The density of states near the Fermi level, surface energy, work function and mean nearest-neighbour distance of selected films that contain hafnium, as calculated

This data set lists the density of states near the Fermi level, surface energy, work function and mean nearest-neighbour distance of 9 films that contain hafnium, all calculated with PBE in the unnamed code.

```
crystal         crystal structure    film  DOS within 0.2 eV of the Fermi level (states/eV per atom)  surface energy (J/m²)  work function (eV)  mean nearest-neighbour distance (Å)
Hf2CuPt(110)               P4/mmm   4.7 Å                                                       1.33                   1.65                4.01                               2.6908
HfVN2(11-20)                P-6m2   5.9 Å                                                       0.74                   1.97                3.74                               1.9979
ZrHfSi2(010)               Pmc2_1  10.6 Å                                                       0.67                   2.27                3.86                               2.5741
Hf2InC(10-10)            P6_3/mmc  11.5 Å                                                       0.54                   2.34                3.64                               2.4534
HfTi5N6(100)                 C2/m  12.9 Å                                                       0.44                   1.53                2.90                               2.0930
HfTaC2(11-20)                R-3m   6.4 Å                                                       0.42                   3.41                3.75                               2.1193
Hf2TiWC4(010)                C2/m   6.4 Å                                                       0.41                   3.10                3.68                               2.0777
Hf3NbC4(11-20)               R-3m   6.5 Å                                                       0.38                   3.35                3.42                               2.1367
ZrHfCrN3(110)                I4mm   9.0 Å                                                       0.24                   1.17                2.64                               2.1192
```

The densities of states near the Fermi level and work functions in the table broadly rise together, so that a crystal with a higher density of states near the Fermi level usually also has a larger work function. An example that runs the other way is Hf2InC(10-10), whose density of states near the Fermi level of 0.54 states/eV per atom is higher than the 0.42 states/eV per atom of HfTaC2(11-20), while its work function, 3.64 eV, is smaller than the 3.75 eV found for HfTaC2(11-20).